Calculated density, Poisson's ratio and shear modulus of crystals of space group Pmmm

For 12 crystals of space group Pmmm, the density, Poisson's ratio and shear modulus were computed with MACE-MPA-0. The program used was MACE 0.3.16. The table summarises the results.

| crystal | density (g/cm³) | Poisson's ratio | shear modulus (GPa) |
|---|---|---|---|
| CoNiW2 | 15.216 | 0.341 | 105 |
| Ni2RuMo | 10.107 | 0.327 | 99 |
| HfSiSn2O8 | 6.851 | 0.294 | 96 |
| MnFe2Co | 8.058 | 0.284 | 83 |
| Fe5Ni4Pt | 9.809 | 0.304 | 83 |
| MnNiPdPt | 12.278 | 0.315 | 73 |
| NiCuPd4Sn2 | 10.391 | 0.330 | 51 |
| Hf2AlPt | 13.085 | 0.342 | 49 |
| NiCu2Pd3Sn2 | 10.088 | 0.337 | 47 |
| Sc2ZrAs2Se2 | 5.127 | 0.247 | 46 |
| BaSrCuO3 | 5.702 | 0.279 | 46 |
| CoNiSiGe | 7.769 | 0.433 | 25 |

Among these crystals, the Poisson's ratio is highest for CoNiSiGe and lowest for Sc2ZrAs2Se2, with values of 0.433 and 0.247 respectively. The table suggests a connection between Poisson's ratio and density. Crystals with a higher Poisson's ratio usually show a higher density as well. The tendency does not hold for every pair. Compare CoNiSiGe and MnNiPdPt: CoNiSiGe has the higher Poisson's ratio (0.433 against 0.315), while its density is lower (7.769 g/cm³ against 12.278 g/cm³).